### Table of bulk modulus, longitudinal speed of sound and band gap for crystals of space group P-43m

The table lists bulk modulus, longitudinal speed of sound and band gap for 11 crystals of space group P-43m, calculated with r2SCAN in the unnamed plane-wave code.

| crystal | bulk modulus (GPa) | longitudinal speed of sound (km/s) | band gap (eV) |
|---|---|---|---|
| Hg4TeS3 | 52.52 | 3.027 | 0.00 |
| Ge7C | 84.75 | 5.503 | 0.00 |
| In4P3N | 79.55 | 4.976 | 0.00 |
| Ge3Sn5 | 50.75 | 4.099 | 0.00 |
| Si7Sn | 86.75 | 7.431 | 0.39 |
| Si3Ge4Sn | 74.84 | 5.749 | 0.50 |
| V4Fe4BiSb3 | 169.38 | 5.377 | 0.56 |
| Ga3InAs4 | 67.98 | 4.784 | 0.56 |
| V4Fe4Bi3Sb | 158.37 | 4.672 | 0.59 |
| Ti4NiPt3Ge4 | 164.30 | 5.320 | 0.81 |
| SiSn3C4 | 157.07 | 6.970 | 2.00 |

The band gap and the bulk modulus tend to increase together across the table. Compare Ga3InAs4 with Ge7C: band gap 0.56 eV and 0.00 eV, bulk modulus 67.98 GPa and 84.75 GPa. Here the larger band gap comes with the lower bulk modulus. SiSn3C4 is another exception. Its band gap is larger than that of V4Fe4BiSb3 (2.00 eV against 0.56 eV), yet its bulk modulus is lower than that of V4Fe4BiSb3 (157.07 GPa against 169.38 GPa). Mean band gap: 0.96 eV for the 3 entries that contain silicon, 0.32 eV for the rest.